Each of the 11 sheets that contain tin in the table was calculated with HSE06@PBE in GPAW, and the columns give the band gap, electron affinity and ionisation energy that came out. Before these calculations, the structures had already been relaxed with r2SCAN+D3(BJ).

```
crystal                              form  band gap (eV)  electron affinity (eV)  ionisation energy (eV)
Pt2SnSe4S2                       2 layers           1.93                     4.3                    6.26
SnF4                             4 layers           5.83                     6.8                   12.60
GeSn3Se8                     single layer           1.10                     5.2                    6.34
HfSn2S6                      single layer           1.94                     5.3                    7.21
SnS2                             5 layers           2.35                     5.0                    7.30
PtSnS4                       single layer           2.06                     4.6                    6.70
SnPbI6                       single layer           1.52                     5.2                    6.67
Sn4TeSe4S3                   single layer           1.34                     5.1                    6.40
GeSnS4                       single layer           2.41                     4.1                    6.49
HfSn3S8                          3 layers           1.73                     5.6                    7.29
SnSe2       parallel, Se over a deeper Se           1.35                     5.1                    6.42
```

The ionisation energy and the band gap broadly move together here. Where the ionisation energy is higher, the band gap is mostly larger too. Compare HfSn3S8 with GeSnS4. Although HfSn3S8 has a higher ionisation energy (7.29 eV versus 6.49 eV), its band gap is smaller (1.73 eV versus 2.41 eV).